**Density, mean nearest-neighbour distance and formation energy for a set of crystals of space group Imma**

Listed here are 9 crystals of space group Imma together with their density, mean nearest-neighbour distance and formation energy. The calculations used SevenNet-l3i5 as implemented in SevenNet. Only the mean atomic mass is not calculated. It is fixed by the formula.

\begin{tabular}{lrrrr}
\hline
crystal & density (g/cm³) & mean atomic mass (u) & mean nearest-neighbour distance (Å) & formation energy (eV/atom) \\
\hline
ZrFeCo & 8.01 & 68.67 & 2.590 & -0.344 \\
FeCo & 8.28 & 57.39 & 2.453 & -0.084 \\
BaPbO3 & 7.89 & 78.51 & 2.310 & -1.703 \\
BaZrO3 & 5.97 & 55.31 & 2.280 & -3.232 \\
SrZrO3 & 5.24 & 45.37 & 2.202 & -3.240 \\
LaHfNO2 & 8.61 & 72.68 & 2.159 & -2.829 \\
RbTeSeO6 & 4.91 & 43.11 & 2.050 & -0.930 \\
AlInCdO4 & 6.00 & 45.46 & 2.026 & -1.917 \\
MgGa2O4 & 5.14 & 32.54 & 1.933 & -2.136 \\
\hline
\end{tabular}

Of all entries, ZrFeCo has the largest mean nearest-neighbour distance (2.590 Å) and MgGa2O4 the smallest (1.933 Å). On the whole, mean atomic mass follows mean nearest-neighbour distance: where the mean nearest-neighbour distance is larger, the mean atomic mass tends to be higher. ZrFeCo and BaPbO3 go against this: ZrFeCo has the larger mean nearest-neighbour distance of the two (2.590 Å against 2.310 Å), yet its mean atomic mass is lower, 68.67 u against 78.51 u. FeCo and LaHfNO2 are another exception. FeCo has the larger mean nearest-neighbour distance (2.453 Å against 2.159 Å), yet its mean atomic mass is lower, at 57.39 u compared with 72.68 u.